### Mean nearest-neighbour distance and band gap across a set of sheets that contain bismuth

The table below lists the mean nearest-neighbour distance and band gap of 16 sheets that contain bismuth, all calculated with PW91 in SIESTA 5.4.2.

| crystal | mean nearest-neighbour distance (Å) | band gap (eV) |
|---|---|---|
| InBi2SbTe6 | 3.053 | 0.607 |
| Bi2Sb2Te3Se2S | 2.911 | 0.728 |
| AlBi2SbTe6 | 2.960 | 0.736 |
| NiBi2Te2S2 | 2.796 | 0.203 |
| GeBi2Te4 | 3.077 | 1.014 |
| InSnBiSe4 | 2.899 | 0.744 |
| BiI3 | 3.133 | 2.568 |
| ScBi2SbTe6 | 3.003 | 0.955 |
| GaBi2SbTe6 | 2.966 | 0.337 |
| MnBi2Te2S2 | 2.854 | 0.616 |
| SnBiSbSe4 | 2.940 | 0.613 |
| Bi2Sb2Te3S3 | 2.860 | 0.725 |
| Bi2Sb2Te4SeS | 2.963 | 0.938 |
| BiTeI | 3.162 | 1.575 |
| CrBi2Te2S2 | 2.830 | 0.000 |
| BiSbTe2S | 2.952 | 0.971 |

The two ends of the range in band gap are marked by BiI3, with 2.568 eV, and by CrBi2Te2S2, with 0.000 eV. The band gap and the mean nearest-neighbour distance broadly rise together. Where the band gap is larger, the mean nearest-neighbour distance is usually larger too. Comparing InSnBiSe4 with InBi2SbTe6 shows a departure from the tendency: InSnBiSe4 has the larger band gap (0.744 eV versus 0.607 eV) but the smaller mean nearest-neighbour distance (2.899 Å versus 3.053 Å). Taking the 13 crystals that contain tellurium as one group, their mean band gap comes to 0.723 eV, against 1.308 eV for all other crystals in the table.